## Table of work function and density of states near the Fermi level for films that contain oxygen

For 8 films that contain oxygen, work function and density of states near the Fermi level as calculated with r2SCAN using VASP. Structures were relaxed beforehand with LDA.

| crystal | crystal structure | film | work function (eV) | DOS within 0.2 eV of the Fermi level (states/eV per atom) |
|---|---|---|---|---|
| Mo2P2O(0001) | R-3m | 6.2 Å | 4.8 | 0.90 |
| BaIrPbO4(001) | – | 13 Å, Pb at the surface | 4.0 | 0.53 |
| MoO2(001) | P4_2/mnm | 4.0 Å | 3.2 | 0.24 |
| Ba2IrO4(001) | I4/mmm | 6.5 Å | 2.1 | 0.47 |
| TiO(10-10) | P-62m | 15.6 Å | 3.9 | 0.35 |
| CoPdO2(11-20) | R-3m | 4.2 Å | 4.6 | 0.58 |
| VO2(100) | P4_2/mnm | 11.3 Å | 5.7 | 0.62 |
| Ti3O5(001) | Cmcm | 9.7 Å | 3.0 | 0.44 |

Density of states near the Fermi level is highest for Mo2P2O(0001) (0.90 states/eV per atom) and lowest for MoO2(001) (0.24 states/eV per atom). Crystals with a larger work function mostly have a higher density of states near the Fermi level. Against the trend, MoO2(001) has a larger work function than Ba2IrO4(001), 3.2 eV against 2.1 eV, while its density of states near the Fermi level of 0.24 states/eV per atom is lower than the 0.47 states/eV per atom of Ba2IrO4(001).